### Table of electron affinity, ionisation energy and band gap for films that contain nitrogen

The table below gives the electron affinity, ionisation energy and band gap of 11 films that contain nitrogen, calculated with HSE06@PBE in GPAW 26.7.0. The structures used had previously been relaxed with PBEsol.

```
crystal        crystal structure                     film  electron affinity (eV)  ionisation energy (eV)  band gap (eV)
NaSnN(11-20)              P6_3mc                    6.6 Å                     2.5                     3.9            1.4
LiMgN(101)              P4_2/mmc                    8.6 Å                     1.9                     4.0            2.2
Y2AlGaN4(010)                 Cm                    3.5 Å                     1.8                     4.5            2.7
GaAlN2(110)               P4/mmm                   12.4 Å                     3.1                     5.1            2.0
B2PN(11-20)                  R3m                    7.2 Å                     4.4                     5.4            1.0
AlBN2(11-20)                 R3m                    4.3 Å                     3.3                     5.7            2.4
BaCSNCl(010)              P2_1/m                    6.9 Å                     1.1                     6.1            5.0
MgSiN2(110)                I-42d                    6.5 Å                     2.5                     6.2            3.6
GaN(110)                       –  10 Å, Ga at the surface                     3.9                     6.6            2.8
BN(110)              zinc blende                    5.1 Å                     3.3                     7.4            4.1
Si2N2O(110)               Cmc2_1                    9.4 Å                     2.5                     7.7            5.2
```

The band gaps and ionisation energies broadly rise together: crystals with a larger band gap mostly show a higher ionisation energy. LiMgN(101) is an exception: its band gap is larger than that of B2PN(11-20) (2.2 eV against 1.0 eV), yet its ionisation energy is lower (4.0 eV against 5.4 eV). Of the crystals listed, Si2N2O(110) has the largest band gap (5.2 eV) and B2PN(11-20) the smallest band gap (1.0 eV).